**Table: elastic constant C12, elastic constant C44 and mean nearest-neighbour distance for crystals that contain barium**

The table below lists the elastic constant C12, elastic constant C44 and mean nearest-neighbour distance of 6 crystals that contain barium, all calculated with vdW-DF-C09 in SIESTA 5.4.2.

| crystal | C12 (GPa) | C44 (GPa) | mean nearest-neighbour distance (Å) |
|---|---|---|---|
| Ba2CaMoO6 (I4/m) | 84.4 | 6 | 2.138 |
| Ba2CaWO6 (I4/m) | 82.7 | 29 | 2.143 |
| Ba2LaSbO6 (R-3) | 135.9 | 22 | 2.208 |
| BaTaO3 (cubic perovskite) | 102.7 | 80 | 2.210 |
| BaPbO3 (cubic perovskite) | 44.1 | 54 | 2.343 |
| BaCd2TeC (P3m1) | 39.5 | 30 | 2.599 |

Of all crystals in the table, BaCd2TeC has the largest mean nearest-neighbour distance (2.599 Å) and Ba2CaMoO6 the smallest mean nearest-neighbour distance (2.138 Å). There is a rough trend that the mean nearest-neighbour distance is larger where the elastic constant C44 is higher. BaTaO3 and BaCd2TeC do not follow this. The elastic constant C44 of BaTaO3 is higher (80 GPa versus 30 GPa), but its mean nearest-neighbour distance of 2.210 Å is smaller than the 2.599 Å of BaCd2TeC.